## The band gap, elastic constant C12 and Debye temperature of crystals that contain magnesium

For this comparison I took 20 crystals that contain magnesium and calculated their band gap, elastic constant C12 and Debye temperature with LDA, using SIESTA. The mean atomic mass is not a result of the calculations. I read it off the formula.

```
crystal                    mean atomic mass (u)  band gap (eV)  C12 (GPa)  elastic Debye temperature (K)
MgAu3 (Cu3Au type)                       153.80          0.000     133.34                            193
Mg3CdTe4 (P-43m)                          86.97          1.942      35.85                            180
MgTe (rock salt)                          75.95          0.344      22.64                            295
MgHgS2 (R3m)                              72.25          0.812      57.67                            201
MgNi2Sn (Heusler)                         65.10          0.000     126.89                            382
MgSnSeC (R3m)                             58.50          0.000      46.73                            207
MgSe (rock salt)                          51.64          1.799      32.61                            403
Mg3Sb (Cu3Au type)                        48.67          0.000      39.87                            274
Ca2MgSbN (P4/mmm)                         48.05          0.000      17.47                            472
Mg3Sn (Cu3Au type)                        47.91          0.000      30.78                            336
Mg2PBr (R3m)                              39.87          0.329      40.47                            232
Ca2MgAsN (P4/mmm)                         38.68          0.000      18.63                            538
MgCu2SiS4 (I-42m)                         38.47          1.902      81.57                            368
MgAgF3 (cubic perovskite)                 37.83          1.818      68.27                            445
Mg2ZnCdO4 (R-3m)                          36.30          2.014     110.67                            612
MgZnO2 (P3m1)                             30.42          1.940     130.49                            451
Mg4SiSnO8 (F-43m)                         26.57          3.186     120.20                            670
Mg3P (Cu3Au type)                         25.97          0.000      47.40                            361
MgBeO2 (P3m1)                             16.33          4.654     112.78                            688
LiMg (CsCl type)                          15.62          0.000      24.08                            471
```

Crystals with a higher Debye temperature mostly turn out to have a lower mean atomic mass. The rule does not hold for Ca2MgSbN compared with Mg3P. Its Debye temperature is higher (472 K versus 361 K), but its mean atomic mass is higher (48.05 u versus 25.97 u). Splitting the table in two, I get a mean Debye temperature of 605 K for the 4 crystals that contain oxygen and of 335 K for the rest. Of all the crystals in the table, MgBeO2 has the highest Debye temperature, 688 K. The lowest Debye temperature, 180 K, belongs to Mg3CdTe4. A calculation of this kind cannot settle whether every crystal here can be made, and a few of them exist only on paper.